### Worked example: formation energy and maximum atomic spin moment of crystals of three elements

Using PBE as implemented in VASP, the formation energy and maximum atomic spin moment were calculated for 7 crystals of three elements. The results are shown below.

| crystal | structure | formation energy (eV/atom) | max. spin moment of an atom (μB) |
|---|---|---|---|
| Zr3NiSi3 | C2/m | −0.941 | 0.00 |
| V4Ir7Si2 | Pbam | −0.531 | 0.90 |
| CaMnSi | P4/nmm | −0.372 | 2.11 |
| Lu3Ga2Co6 | Im-3m | −0.365 | 0.91 |
| Cr2Co21B6 | Fm-3m | −0.172 | 1.68 |
| Nb10FeSn7 | P-31m | −0.110 | 2.33 |
| Mn4HgPt | Pmc2_1 | 0.074 | 3.50 |

The highest formation energy in the table is that of Mn4HgPt, at 0.074 eV/atom. At the other end stands Zr3NiSi3, with −0.941 eV/atom. As a rule, the maximum atomic spin moment and the formation energy rise together here, although the rule need not hold for every pair.

Check CaMnSi and Lu3Ga2Co6 for yourself. CaMnSi has the larger maximum atomic spin moment (2.11 μB, against 0.91 μB for Lu3Ga2Co6), yet its formation energy (−0.372 eV/atom) is lower than that of Lu3Ga2Co6 (−0.365 eV/atom). A mean formation energy of −0.615 eV/atom is found for the 3 crystals that contain silicon, and one of −0.143 eV/atom for the rest.